The following table summarises calculated c-axis Drude plasma energy, minimum optical phonon frequency and basal-plane product of resistivity and mean free path for 9 crystals that contain hafnium, obtained with r2SCAN in the unnamed code.

| crystal | structure | c-axis Drude plasma energy (eV) | min. optical phonon at Γ (cm⁻¹) | basal-plane product of resistivity and mean free path (×10⁻¹⁶ Ω m²) |
|---|---|---|---|---|
| ZrHfC2 | P4/mmm | 3.36 | 179 | 33.05 |
| HfTi2C3 | P-3m1 | 3.85 | 160 | 25.02 |
| LiHf2 | I4/mmm | 3.44 | 130 | 17.25 |
| Hf2Cu | I4/mmm | 2.96 | 126 | 16.31 |
| ZrHfCN | P4/mmm | 6.63 | 185 | 11.92 |
| HfNbC2 | R-3m | 6.00 | 143 | 10.99 |
| HfNbC2 | P-6m2 | 3.19 | 92 | 10.87 |
| HfNbB2 | R-3m | 6.09 | 181 | 9.60 |
| ZrHfN2 | P4/mmm | 9.11 | 175 | 6.58 |

Sorting the crystals by c-axis Drude plasma energy reveals a general tendency for the minimum optical phonon frequency to be higher where the c-axis Drude plasma energy is higher. The trend does not hold for every pair. For HfNbC2 (R-3m) the c-axis Drude plasma energy is 6.00 eV, higher than the 3.36 eV of ZrHfC2, but the minimum optical phonon frequency of HfNbC2 (R-3m) is 143 cm⁻¹, which is lower than the 179 cm⁻¹ found for ZrHfC2. The same kind of departure appears for ZrHfN2 and HfNbB2. The c-axis Drude plasma energy is higher for ZrHfN2 than for HfNbB2 (9.11 eV and 6.09 eV), and yet the minimum optical phonon frequency of ZrHfN2 is lower (175 cm⁻¹, compared with 181 cm⁻¹).